### Outward shift of the neighbours and maximum shift of a host atom of point defects in crystals that contain gallium

The table below lists outward shift of the neighbours and maximum shift of a host atom for 8 point defects in crystals that contain gallium. All values were calculated with PBEsol in Quantum ESPRESSO 7.5.

```
crystal     crystal structure                                                      defect  mean outward shift of neighbours (Å)  max. shift of a host atom (Å)
Sc2AlGaO6                  R3                   O vacancy (site 2 of 2), cell of 39 atoms                                  -0.1                          0.551
GaIn4As5                  R3m                  In vacancy (site 1 of 4), cell of 29 atoms                                  -0.4                          0.488
GaIn3As3P                Pmm2           P-on-In antisite (next to 4 As), cell of 32 atoms                                  -0.1                          0.189
AlGaIn2O6               P-6m2                         Al-on-In antisite, cell of 30 atoms                                  -0.2                          0.185
GaInP2                   P3m1  Ga-on-P antisite (next to 1 Ga and 3 In), cell of 36 atoms                                   0.0                          0.163
LiGaPd2               Heusler                         Pd-on-Li antisite, cell of 32 atoms                                   0.1                          0.071
Al2GaIn3N6               P3m1                   N vacancy (site 2 of 6), cell of 35 atoms                                   0.0                          0.053
Sc2AlGa2N5               R-3m                         Ga-on-Al antisite, cell of 40 atoms                                   0.0                          0.037
```

For maximum shift of a host atom, the O vacancy in Sc2AlGaO6 is at the top with 0.551 Å. The Ga-on-Al antisite in Sc2AlGa2N5 is at the bottom with 0.037 Å. Outward shift of the neighbours and maximum shift of a host atom mostly move in opposite directions. Where the outward shift of the neighbours is larger, the maximum shift of a host atom is usually smaller. Compare the Pd-on-Li antisite in LiGaPd2 with the Ga-on-Al antisite in Sc2AlGa2N5. The Pd-on-Li antisite in LiGaPd2 has the larger outward shift of the neighbours of the two, 0.1 Å against 0.0 Å. Its maximum shift of a host atom is still larger, 0.071 Å against 0.037 Å.